# A look at effective electron mass, effective hole mass and band gap in crystals that contain sodium

Using Quantum ESPRESSO and AM05, we calculated the effective electron mass, effective hole mass and band gap for 7 crystals that contain sodium, and the table shows the results. The crystal structures were relaxed beforehand with PBEsol, a different method from the one used for these values. Unlike the other properties, the mean atomic mass needs no calculation beyond simple arithmetic, since it comes straight from the formula.

\begin{tabular}{lrrrrr}
\hline
crystal & structure & electron mass (mₑ) & hole mass (mₑ) & band gap (eV) & mean atomic mass (u) \\
\hline
NaLiAs2Se4 & Cm & 0.12 & 0.4 & 0.5 & 62.0 \\
Na2CuBr3 & P-3m1 & 0.28 & 1.9 & 1.4 & 58.2 \\
NaLi5As2 & P3m1 & 0.33 & 0.4 & 0.8 & 25.9 \\
NaBBr4 & Cmcm & 0.41 & 2.2 & 4.3 & 58.9 \\
NaLaO2 & R-3m & 0.45 & 1.3 & 4.0 & 48.5 \\
NaBCl4 & Cmcm & 0.47 & 2.7 & 5.6 & 29.3 \\
NaScO2 & R-3m & 1.12 & 1.0 & 4.1 & 25.0 \\
\hline
\end{tabular}

Of all the crystals here, NaBCl4 has the largest band gap (5.6 eV) and NaLiAs2Se4 the smallest (0.5 eV). The band gap generally follows the effective hole mass. Crystals with a larger effective hole mass mostly show a larger band gap, even if not all of them do. Na2CuBr3 and NaScO2 go against this trend. Na2CuBr3 has the larger effective hole mass (1.9 mₑ against 1.0 mₑ), yet its band gap is smaller, at 1.4 eV against 4.1 eV.